**Distance to the site's neighbours and change in volume per atom in a set of point defects in crystals that contain sulfur**

Listed below are 11 point defects in crystals that contain sulfur together with their distance to the site's neighbours and change in volume per atom, each obtained from a MACE-MPA-0 calculation in MACE 0.3.16.

```
crystal      crystal structure                                           defect  mean distance to neighbours (Å)  change in volume (%)
NbSnS2                P6_3/mmc                        N-doped, cell of 32 atoms                            2.169                −1.534
Zn2Cd3Se2S3                 Cm                        P-doped, cell of 30 atoms                            2.372                 0.335
ZnCd4Se2S3                 R3m                       As-doped, cell of 30 atoms                            2.598                 0.960
Cd3SeS2                   P3m1                       As-doped, cell of 24 atoms                            2.604                 1.477
Al2CdS4                 spinel                       Bi-doped, cell of 28 atoms                            2.643                 2.857
BaAg2S2                   C2/m  25% As, −3% biaxial strain in the (10-10) plane                            2.651                 1.214
LuS                  rock salt                                         12.5% Cl                            2.865                 1.811
YS2                       C2/m                       La-doped, cell of 24 atoms                            2.921                 1.686
PbS                  rock salt                                           25% Au                            2.926                 0.866
Pb6Te2Se3S                P3m1                       Sb-doped, cell of 36 atoms                            2.978                −0.113
Pb2TeS                    R-3m                                           25% As                            3.098                −2.704
```

At 2.857 %, the change in volume per atom of Bi-doped Al2CdS4 exceeds that of every other entry, and at −2.704 %, the change in volume per atom of Pb2TeS with 25% As is below all the rest. Within this set, knowing the change in volume per atom of a crystal says little about its distance to the site's neighbours. Averaged over the 3 crystals that contain lead, the change in volume per atom is −0.650 %. For the remaining crystals the average is 1.101 %.